The density, volume per atom and band gap of 13 crystals that contain cadmium were calculated with PBEsol, using VASP, and are given in the table. The mean atomic mass is fixed by the formula and is not a result of the runs. Some of these crystals exist only on paper, and calculations of this kind do not show which ones can be made.

| crystal | structure | mean atomic mass (u) | density (g/cm³) | volume per atom (Å³) | band gap (eV) |
|---|---|---|---|---|---|
| CdB2H8 | P4_2nm | 13 | 2.3 | 9.1 | 3.6 |
| Zn3CdSiSnO8 | R3m | 42 | 6.2 | 11.2 | 1.0 |
| MgCdMo2O8 | P2 | 38 | 5.4 | 11.7 | 2.4 |
| ZnCd4O5 | R-3m | 60 | 8.0 | 12.4 | 0.0 |
| Sr5CdO6 | Pmmm | 54 | 5.5 | 16.2 | 2.2 |
| Al8Cd2NiPt | P2/m | 58 | 5.3 | 18.0 | 0.0 |
| MgCdS2 | R-3m | 50 | 4.5 | 18.6 | 1.3 |
| AlCd7 | P4/mmm | 102 | 8.2 | 20.7 | 0.0 |
| CdCu2PbTeS3 | Cm | 84 | 5.9 | 23.5 | 0.0 |
| CdHg3Se4 | R3m | 129 | 7.4 | 28.8 | 0.0 |
| Cd5TeSe4 | I-4m2 | 101 | 5.7 | 29.4 | 0.4 |
| Cd4Te3Se | Cc | 114 | 5.8 | 32.7 | 0.5 |
| Cd4HgTe4Se | P1 | 124 | 6.2 | 33.0 | 0.3 |

The largest volume per atom belongs to Cd4HgTe4Se (33.0 Å³), the smallest volume per atom to CdB2H8 (9.1 Å³). Mean atomic mass tends to be higher where volume per atom is larger. One exception: the volume per atom of MgCdS2 is larger than that of ZnCd4O5, 18.6 Å³ against 12.4 Å³, yet its mean atomic mass, 50 u, is lower than 60 u. For the 4 crystals that contain selenium, mean volume per atom is 31.0 Å³. For all others it is 15.7 Å³.